Below are density and effective electron mass of 8 crystals that contain nitrogen. None of the values is measured. They were computed in VASP with PBE. The formula determines the mean atomic mass. No calculation was involved.

```json
[
  {"crystal": "Mg3Si2Ge2SnN8", "structure": "P1", "density (g/cm³)": 4.3, "mean atomic mass (u)": 31.57, "electron mass (mₑ)": 1.02},
  {"crystal": "Sc4InB2N7", "structure": "Cm", "density (g/cm³)": 4.2, "mean atomic mass (u)": 29.59, "electron mass (mₑ)": 0.65},
  {"crystal": "Ge2SiN4", "structure": "P2_1/m", "density (g/cm³)": 4.5, "mean atomic mass (u)": 32.77, "electron mass (mₑ)": 0.33},
  {"crystal": "Al2Ga3BN6", "structure": "P3m1", "density (g/cm³)": 4.7, "mean atomic mass (u)": 29.83, "electron mass (mₑ)": 0.26},
  {"crystal": "Y2Al3BN6", "structure": "P3m1", "density (g/cm³)": 4.0, "mean atomic mass (u)": 29.47, "electron mass (mₑ)": 0.25},
  {"crystal": "YSc2AlN4", "structure": "P4mm", "density (g/cm³)": 4.6, "mean atomic mass (u)": 32.73, "electron mass (mₑ)": 0.23},
  {"crystal": "Al2GaIn2N5", "structure": "R3m", "density (g/cm³)": 5.4, "mean atomic mass (u)": 42.34, "electron mass (mₑ)": 0.12},
  {"crystal": "CdGeN2", "structure": "P2_1/c", "density (g/cm³)": 6.1, "mean atomic mass (u)": 53.26, "electron mass (mₑ)": 0.11}
]
```

The effective electron mass spans from 0.11 mₑ for CdGeN2 to 1.02 mₑ for Mg3Si2Ge2SnN8. The trend is negative. A larger effective electron mass usually comes with a lower density. Compare Mg3Si2Ge2SnN8 with Y2Al3BN6. The effective electron mass of Mg3Si2Ge2SnN8 is larger, at 1.02 mₑ against 0.25 mₑ. The density of Mg3Si2Ge2SnN8 is higher, at 4.3 g/cm³ against 4.0 g/cm³. This breaks the trend. A mean effective electron mass of 0.21 mₑ holds for the 4 crystals that contain aluminium. The remaining ones average 0.53 mₑ. These calculations do not show whether all of these crystals can be made. Some exist only on paper.